Listed below are 12 point defects in crystals that contain cadmium, each with its maximum atomic spin moment and maximum gap near the Fermi level as calculated with HSE06 in VASP 6.6.1. Structural relaxation preceded these calculations and was done with r2SCAN.

```
crystal     crystal structure                                      defect  max. spin moment of an atom (μB)  max. gap near the Fermi level (eV)
Cd2HgTe2Se               P3m1                  Mn-doped, cell of 24 atoms                               4.5                                0.32
Zn4CdTeSe4                R3m  Se vacancy (site 1 of 4), cell of 29 atoms                               0.0                                0.49
Cd2HgSeS2                P3m1                  Mn-doped, cell of 24 atoms                               4.5                                0.95
CdS                  wurtzite                  Ge-doped, cell of 48 atoms                               0.5                                1.06
CdTe              zinc blende         Cd-on-Te antisite, cell of 32 atoms                               0.2                                1.17
ZnCd5Te5S                P3m1  Cd vacancy (site 4 of 5), cell of 35 atoms                               0.0                                1.61
CdSe                 wurtzite                  Mn-doped, cell of 36 atoms                               4.5                                1.63
Ga4CdO7                  C2/c                  Hg-doped, cell of 24 atoms                               0.5                                1.66
Al2CdSO3                 R-3m                  Ag-doped, cell of 28 atoms                               0.3                                1.66
In2CdO4                spinel                                    6.25% Mg                               0.1                                2.18
CdCO3                    R-3c                                       25% B                               0.3                                3.25
RbCdF3       cubic perovskite                Cd vacancy, cell of 39 atoms                               0.2                                4.92
```

At the top of the range in maximum gap near the Fermi level stands the Cd vacancy in RbCdF3 with 4.92 eV, while Mn-doped Cd2HgTe2Se, with 0.32 eV, sits at the bottom. In this table the maximum gap near the Fermi level and the maximum atomic spin moment show no clear relation.

Similar in maximum gap near the Fermi level (1.61 eV and 1.63 eV), the crystals the Cd vacancy in ZnCd5Te5S and Mn-doped CdSe nonetheless differ markedly in maximum atomic spin moment, at 0.0 μB and 4.5 μB. The 4 crystals that contain selenium have a mean maximum gap near the Fermi level of 0.85 eV, the others one of 2.19 eV.